Crystals that contain bismuth and their density and mean nearest-neighbour distance

For 7 crystals that contain bismuth, the table gives the density and mean nearest-neighbour distance. The calculations used SOGGA11 as implemented in VASP 6.6.1. Unlike the other columns, the mean atomic mass comes from the formula, not from the calculations.

| crystal | structure | density (g/cm³) | mean nearest-neighbour distance (Å) | mean atomic mass (u) |
|---|---|---|---|---|
| Lu2BiAs | P4/nmm | 8.4 | 2.8031 | 158 |
| Ga4BiP3 | P-43m | 5.3 | 2.4331 | 73 |
| CaAlBiO | P6_3mc | 5.1 | 2.1824 | 73 |
| Cu3BiS4 | P-43m | 5.3 | 2.3403 | 66 |
| Lu2BiP | P4/nmm | 8.3 | 2.7529 | 147 |
| Cu6BiPS8 | F-43m | 4.8 | 2.2605 | 55 |
| Lu2BiN | P4/nmm | 10.6 | 2.4728 | 143 |

- The density is highest for Lu2BiN and lowest for Cu6BiPS8.
- The mean nearest-neighbour distance and the density tend to rise together.
- Compare Lu2BiAs and Lu2BiN. The mean nearest-neighbour distance is 2.8031 Å for Lu2BiAs and 2.4728 Å for Lu2BiN. The density of Lu2BiAs, 8.4 g/cm³, is nevertheless lower than that of Lu2BiN, 10.6 g/cm³.
- The mean density is 9.1 g/cm³ over the 3 crystals that contain lutetium and 5.1 g/cm³ over the remaining ones.
- Down the group, the density does not change in one direction: Lu2BiN 10.6 g/cm³, Lu2BiP 8.3 g/cm³, Lu2BiAs 8.4 g/cm³.